**Calculated minimum direct gap and formation energy of crystals that contain zinc**

The table below lists the minimum direct gap and formation energy of 11 crystals that contain zinc, which I calculated with PBEsol in VASP. The mean atomic mass in the table is not a result of the calculations. It follows directly from the formula.

```
crystal      structure  minimum direct gap (eV)  mean atomic mass (u)  formation energy (eV/atom)
BaZnF4          Cmc2_1                    4.595                    46                     −3.1270
Zn4SeS3             Cm                    1.778                    55                     −0.7664
Ta2Zn2O7         Fd-3m                    1.888                    55                     −2.2136
Mg3ZnSe4          P3m1                    1.867                    57                     −1.0674
CdZnS2           I-42d                    1.434                    60                     −0.7118
ZnGa2Se2S2          C2                    1.751                    61                     −0.6795
ZnAl2Se4        spinel                    1.565                    62                     −0.8075
Hf2ZnCdO6           R3                    3.520                    63                     −2.6423
Nb2ZnCdSe7          C2                    0.363                    83                     −0.4132
ZnCdTe2             Cm                    0.855                   108                     −0.3814
ZnPb3Te2Se2        R3m                    0.567                   138                     −0.3724
```

Where the minimum direct gap is larger, the formation energy is mostly lower. Not every pair fits. For Zn4SeS3 and ZnAl2Se4 the minimum direct gap is 1.778 eV and 1.565 eV, the formation energy −0.7664 eV/atom and −0.8075 eV/atom, so Zn4SeS3 has the higher formation energy in spite of its larger minimum direct gap. The 6 crystals that contain selenium have a mean minimum direct gap of 1.315 eV, the others one of 2.458 eV. Ta2Zn2O7 and Mg3ZnSe4 have nearly the same minimum direct gap (1.888 eV and 1.867 eV), but their formation energy differs clearly: −2.2136 eV/atom against −1.0674 eV/atom. At one end of the range in minimum direct gap stands BaZnF4 with 4.595 eV, at the other Nb2ZnCdSe7 with 0.363 eV.